Computed maximum atomic spin moments, crystals that contain antimony

Calculated values of maximum atomic spin moments follow for 18 crystals that contain antimony. Method: PBEsol. Program: VASP 6.6.1. Mean atomic mass is taken from the formula rather than calculated.

```
crystal     structure  max. spin moment of an atom (μB)  mean atomic mass (u)
VGaSb          P3_112                             0.310                  80.8
Sr4CoSbO8        C2/m                             0.684                  47.1
MnPtSb         P4/nmm                             3.639                 123.9
MnFeSb         P4/nmm                             3.099                  77.5
LiFeSbO4         Pnma                             3.715                  35.5
CaFeSbF        P4/nmm                             2.364                  59.2
KCrSb2S7           C2                             2.703                  50.8
MnNiSb6          C2/m                             1.288                 105.5
Mn2Zn2SbAs       P4mm                             2.794                  72.9
TmSb        rock salt                             1.442                 145.3
Co3Au3Sb2        P4mm                             1.497                 126.4
CrMoSb4          P2/m                             2.564                 105.8
Cr3NiSb4        P-3m1                             2.724                  87.7
CsFeSb         P4/nmm                             2.208                 103.5
Sr2VSbO6        Fm-3m                             1.778                  44.4
MnCoSb          I-4m2                             3.280                  78.5
LiMnSb2        P4/nmm                             3.209                  76.3
NaFe2Sb2       I4/mmm                             2.058                  75.6
```

LiFeSbO4 has the largest maximum atomic spin moment in the table, at 3.715 μB, and VGaSb the smallest, at 0.310 μB. There is no clear relation between the maximum atomic spin moment and the mean atomic mass in this table.